Distance to the site's neighbours and substitution energy for a set of silicon-doped crystals

The following table contains calculated values of the distance to the site's neighbours and substitution energy for 11 silicon-doped crystals. The calculations were carried out in VASP with PBE.

\begin{tabular}{lrrrr}
\hline
crystal & crystal structure & defect & mean distance to neighbours (Å) & substitution energy (eV) \\
\hline
NbN & I4\_1md & Si-doped, cell of 36 atoms & 2.38 & 4.8 \\
ZrHfO4 & P-4m2 & Si-doped, cell of 24 atoms & 1.70 & 2.9 \\
Al3InAs2P2 & Pm & Si-doped, +2.4\% biaxial strain in the (001) plane, cell of 32 atoms & 2.52 & 2.0 \\
GaInCu2Se4 & I-4 & Si-doped, cell of 32 atoms & 2.45 & 1.6 \\
Al5SbAs4 & I-4 & Si-doped, cell of 40 atoms & 2.45 & 1.3 \\
ZrHf2TiO8 & I-4 & Si-doped, cell of 48 atoms & 1.69 & 1.1 \\
AlIn5Sb4As2 & P3m1 & Si-doped, cell of 48 atoms & 2.61 & 0.9 \\
ZnAl & R-3m & Si-doped, cell of 32 atoms & 2.82 & 0.6 \\
Al4W & Cm & Si-doped, cell of 30 atoms & 2.78 & 0.0 \\
Li9Al4 & C2/m & Si-doped, cell of 26 atoms & 2.90 & -0.3 \\
GaRu3 & P6\_3/mmc & Si-doped, cell of 24 atoms & 2.66 & -0.5 \\
\hline
\end{tabular}

As a rule, the crystals with the larger distance to the site's neighbours are those with the lower substitution energy. This does not hold for Si-doped Al3InAs2P2 and Si-doped ZrHf2TiO8. The distance to the site's neighbours of Si-doped Al3InAs2P2 is larger (2.52 Å against 1.69 Å), but its substitution energy is higher (2.0 eV against 1.1 eV).

Si-doped ZnAl and Si-doped GaRu3 constitute a further counterexample. The larger distance to the site's neighbours is obtained for Si-doped ZnAl, at 2.82 Å compared with 2.66 Å for Si-doped GaRu3. Nevertheless, the substitution energy of Si-doped ZnAl (0.6 eV) is higher than the -0.5 eV calculated for Si-doped GaRu3. Si-doped NbN is found to have the highest substitution energy in the table (4.8 eV), while Si-doped GaRu3 has the lowest (-0.5 eV).